### Worked example: surface energy and mean nearest-neighbour distance of films that contain zirconium

A table of 10 films that contain zirconium is given below, with the surface energy and mean nearest-neighbour distance of each. These quantities were computed with PET-OMat-S, and UPET was used for the calculations.

| crystal | crystal structure | film | surface energy (J/m²) | mean nearest-neighbour distance (Å) |
|---|---|---|---|---|
| ZrAl3(100) | I4/mmm | 4.0 Å | 1.6 | 2.7543 |
| ZrAs2(001) | Pnma | 9.1 Å | 1.1 | 2.6578 |
| ZrTiSi2(010) | Pmn2_1 | 20.3 Å | 2.2 | 2.5369 |
| ZrNiGe2(100) | Pmn2_1 | 7.9 Å | 1.2 | 2.4949 |
| Zr2Fe(101) | I4/mcm | 4.2 Å | 1.5 | 2.4207 |
| ZrHfCo4Si4(010) | C2/m | 7.5 Å | 2.4 | 2.3426 |
| Zr3CN2(001) | Immm | 9.8 Å | 2.1 | 2.2249 |
| ZrTa2C3(001) | Immm | 9.6 Å | 3.4 | 2.2080 |
| ZrHf3N4(11-20) | R-3m | 6.4 Å | 2.2 | 2.1351 |
| Zr2Ti2CN3(11-20) | R3m | 4.7 Å | 2.8 | 2.0785 |

When the crystals are compared in pairs, the one with the higher surface energy usually has the smaller mean nearest-neighbour distance. An exception to this tendency is formed by ZrAl3(100) and ZrNiGe2(100). The surface energy of ZrAl3(100) is higher (1.6 J/m² against 1.2 J/m²), yet its mean nearest-neighbour distance (2.7543 Å) is larger than that of ZrNiGe2(100) (2.4949 Å). Of all crystals in the table, ZrTa2C3(001) has the highest surface energy, 3.4 J/m², while ZrAs2(001) has the lowest surface energy, 1.1 J/m². A mean surface energy of 2.8 J/m² is found for the 3 crystals that contain carbon, and one of 1.7 J/m² for all the others.